# Data set: crystals that contain platinum and their maximum atomic spin moment and Fermi velocity

Each row of the table is one of 15 crystals that contain platinum. The columns give maximum atomic spin moment and Fermi velocity, calculated with PBEsol and the program VASP.

```
crystal                max. spin moment of an atom (μB)  mean Fermi velocity (×10⁵ m/s)
TiAgPt2 (P4/mmm)                                    0.5                            2.19
Ni2PdPt (I-4m2)                                     0.7                            2.50
Co2PtIr (C2/m)                                      1.7                            3.12
Co2NiPt (P3m1)                                      1.8                            3.54
CoCuPt (half-Heusler)                               1.9                            2.21
CoCuPt2 (Pmmm)                                      1.9                            3.40
FeCo2Pt (P-6m2)                                     2.5                            2.62
Fe2NiPt (R-3m)                                      2.7                            3.53
Fe3Pt (R-3m)                                        2.7                            3.03
Fe2PdPt (C2/m)                                      2.8                            3.58
Fe2PdPt (P4/mmm)                                    2.8                            4.26
FePt3 (R-3m)                                        2.9                            4.40
FePt2Mo (P4/mmm)                                    2.9                            4.47
FeNiPt2 (P2/m)                                      3.0                            3.44
Mn2PdPt (C2/m)                                      3.6                            3.58
```

Look at the column for the maximum atomic spin moment. Its largest entry, 3.6 μB, is that of Mn2PdPt. Its smallest entry, 0.5 μB, is that of TiAgPt2. Next we compare the maximum atomic spin moment with the Fermi velocity. Crystals with a larger maximum atomic spin moment mostly have a higher Fermi velocity as well. An example against the trend is Fe3Pt compared with Co2NiPt. With 2.7 μB against 1.8 μB, Fe3Pt has the larger maximum atomic spin moment. Its Fermi velocity, however, is lower: 3.03 ×10⁵ m/s against 3.54 ×10⁵ m/s. Some crystals here contain iron, namely 8 of them. Their maximum atomic spin moment averages 2.8 μB. The rest average 1.7 μB.